**Computed distance to the site's neighbours, change in volume per atom and density of states near the Fermi level of indium-doped crystals that contain sulfur**

The table below lists the distance to the site's neighbours, change in volume per atom and density of states near the Fermi level of 6 indium-doped crystals that contain sulfur, calculated with PBE+D3(BJ) in the unnamed plane-wave code.

| crystal | crystal structure | defect | mean distance to neighbours (Å) | change in volume (%) | DOS within 0.4 eV of the Fermi level (states/eV per atom) |
|---|---|---|---|---|---|
| TaMoTeS3 | P3m1 | In-doped, cell of 24 atoms | 2.600 | 2.539 | 0.263 |
| NbWMo2S8 | P-6m2 | In-doped, cell of 48 atoms | 2.548 | 1.705 | 0.329 |
| TiPtS4 | P-3m1 | In-doped, cell of 24 atoms | 2.585 | 0.637 | 0.180 |
| NbMoS4 | P-6m2 | In-doped, cell of 24 atoms | 2.577 | 2.172 | 0.281 |
| VMoTeS3 | P3m1 | In-doped, cell of 24 atoms | 2.480 | 2.431 | 0.554 |
| Pt3Se4S2 | P-3m1 | In-doped, cell of 36 atoms | 2.677 | 1.668 | 0.199 |

As a tendency, a crystal with a larger distance to the site's neighbours has a lower density of states near the Fermi level. Not every pair fits. Take In-doped TaMoTeS3 (distance to the site's neighbours 2.600 Å, density of states near the Fermi level 0.263 states/eV per atom) and In-doped TiPtS4 (distance to the site's neighbours 2.585 Å, density of states near the Fermi level 0.180 states/eV per atom): In-doped TaMoTeS3 has the larger distance to the site's neighbours, yet its density of states near the Fermi level is higher. With 0.554 states/eV per atom, the density of states near the Fermi level of In-doped VMoTeS3 is the highest in this table. The density of states near the Fermi level of In-doped TiPtS4, 0.180 states/eV per atom, is the lowest.